We calculate the lattice parameter a and formation energy of 12 crystals with the cubic perovskite structure that contain chlorine. We use r2SCAN and run the calculations in VASP. The table below shows the results.

| crystal | a (Å) | formation energy (eV/atom) |
|---|---|---|
| CsTlCl3 | 5.5102 | −1.519 |
| NaHgCl3 | 5.2551 | −1.084 |
| TlHgCl3 | 5.2616 | −0.878 |
| CsGaCl3 | 5.1450 | −1.576 |
| TiClF3 | 3.9683 | −2.627 |
| KPbCl3 | 5.6461 | −1.625 |
| CsSnCl3 | 5.5726 | −1.614 |
| LiHgCl3 | 5.2491 | −0.936 |
| RbHgCl3 | 5.2943 | −1.347 |
| CsPbCl3 | 5.6501 | −1.753 |
| CsZnCl3 | 5.0108 | −1.711 |
| KHgCl3 | 5.2753 | −1.297 |

TiClF3 shows the smallest lattice parameter a, 3.9683 Å. CsPbCl3 shows the largest, 5.6501 Å. Compare the formation energy with the lattice parameter a. No clear trend links them in this set. The series LiHgCl3 5.2491 Å, NaHgCl3 5.2551 Å, KHgCl3 5.2753 Å, RbHgCl3 5.2943 Å changes one element down a group. The lattice parameter a grows at every step.